Calculations with PBEsol in GPAW 26.7.0 gave the elastic constant C12, Young's modulus and formation energy of 10 crystals that contain oxygen, which are listed in the table.

```
crystal            C12 (GPa)  Young's modulus (GPa)  formation energy (eV/atom)
Ba4Se3O (Pm-3m)        15.36                   63.5                      -1.973
Ca4SbAsO (I4mm)        29.05                   91.5                      -1.705
Ca3GeO (Pm-3m)         29.46                  121.5                      -1.611
K2NbBiO6 (Fm-3m)       54.57                  242.7                      -1.896
KBaNbPbO6 (F-43m)      78.66                  210.4                      -2.204
ZrHfO4 (I-4m2)        106.44                  120.4                      -3.511
NbAlPb2O6 (Fm-3m)     131.55                  244.8                      -2.209
SrCrO2 (P4/mmm)       138.55                  170.1                      -2.141
LaLuO3 (P-3m1)        156.36                   86.5                      -3.442
TiO2 (P4_2/mnm)       199.21                  285.6                      -3.089
```

Where the elastic constant C12 was higher, the formation energy was mostly lower. Ca3GeO and Ba4Se3O did not fit this. The elastic constant C12 of Ca3GeO was higher (29.46 GPa against 15.36 GPa), but its formation energy, -1.611 eV/atom, was higher than the -1.973 eV/atom of Ba4Se3O. Likewise, SrCrO2 had a higher elastic constant C12 than ZrHfO4, 138.55 GPa compared with 106.44 GPa. Its formation energy, at -2.141 eV/atom, was nevertheless higher than the -3.511 eV/atom recorded for ZrHfO4. TiO2 came out with the highest elastic constant C12 (199.21 GPa), while Ba4Se3O had the lowest (15.36 GPa).